The table lists the lattice parameter b, lattice parameter c and shear modulus of 7 crystals of space group P2_1, calculated with PET-OMat-S+D3(BJ) in UPET.

| crystal | b (Å) | c (Å) | shear modulus (GPa) |
|---|---|---|---|
| YAlInN3 | 5.36 | 6.065 | 52.8 |
| ScGaInN3 | 5.39 | 5.942 | 57.0 |
| ScAlInN3 | 5.28 | 5.886 | 62.5 |
| Co2SbAsS2 | 5.65 | 5.649 | 89.4 |
| AlInAsN3 | 5.92 | 5.546 | 56.5 |
| AlInBN3 | 4.84 | 5.317 | 128.9 |
| HfVO4 | 5.07 | 5.056 | 104.5 |

- In most cases, the lattice parameter c is smaller where the shear modulus is higher.
- Compared with AlInAsN3, ScAlInN3 has a higher shear modulus, 62.5 GPa against 56.5 GPa, and nevertheless a larger lattice parameter c, 5.886 Å against 5.546 Å.
- AlInBN3 has the highest shear modulus in the table at 128.9 GPa, while YAlInN3 has the lowest at 52.8 GPa.